The formation energy, density, band gap and volume per atom of crystals that contain tellurium

The table below lists the formation energy, density, band gap and volume per atom of 10 crystals that contain tellurium, all calculated with PBEsol in Quantum ESPRESSO.

```
crystal              formation energy (eV/atom)  density (g/cm³)  band gap (eV)  volume per atom (Å³)
Hg3PbTe3Se (P4/mmm)                     -0.1124            9.560          0.000                 27.59
Hg4TeSe2S (Pm)                          -0.1480            7.900          0.000                 29.43
Cd6Te5Se (Cm)                           -0.3945            5.786          0.498                 33.28
ZrWTe2Se2 (P2/m)                        -0.5493            8.005          0.000                 23.79
Zn3TeSeS (P3m1)                         -0.5732            5.218          0.346                 23.06
ZrAgTeSe (R3m)                          -0.6180            7.377          0.000                 22.83
Zn5TeS4 (I-4m2)                         -0.6990            4.657          1.008                 20.78
MgScTe2I (I-4m2)                        -0.8762            4.450          0.772                 33.69
K3LaY2Te6 (C2/m)                        -1.4088            4.703          1.238                 35.30
Zr8TeSe3N8 (Imm2)                       -1.7143            6.550          0.000                 15.29
```

The formation energy and the density tend to rise together: a higher formation energy mostly goes with a higher density. The trend does not hold for Zn5TeS4 and Zr8TeSe3N8. Although the formation energy of Zn5TeS4 is higher (-0.6990 eV/atom against -1.7143 eV/atom), its density of 4.657 g/cm³ is lower than the 6.550 g/cm³ of Zr8TeSe3N8. The formation energy ranges from -1.7143 eV/atom for Zr8TeSe3N8 up to -0.1124 eV/atom for Hg3PbTe3Se.